## Substitution energy and change in volume per atom of zirconium-doped crystals

The table below lists the substitution energy and change in volume per atom of 7 zirconium-doped crystals, all calculated with r2SCAN in the unnamed code.

```
crystal	crystal structure	defect	substitution energy (eV)	change in volume (%)
WMoSi2Ge2	Amm2	Zr-doped, cell of 36 atoms	-0.20	1.71
Sc5Si3	P6_3/mcm	Zr-doped, cell of 48 atoms	0.12	0.01
Rh	fcc	Zr-doped, cell of 27 atoms	-2.43	1.67
La2ScInO6	P2_1/c	Zr-doped, cell of 40 atoms	-3.13	0.20
Nb2C	CdI2 type	Zr-doped, cell of 27 atoms	-0.02	0.97
TiB2	P6/mmm	Zr-doped, cell of 54 atoms	0.71	1.31
TiSi2	P6_222	Zr-doped, cell of 27 atoms	0.37	2.24
```

The substitution energy ranges from −3.13 eV for Zr-doped La2ScInO6 up to 0.71 eV for Zr-doped TiB2. If you compare the substitution energy with the change in volume per atom, you will not find any clear pattern here. Among the crystals in the table, 3 contain silicon. Their mean substitution energy is 0.10 eV, whereas the mean for the others is −1.22 eV.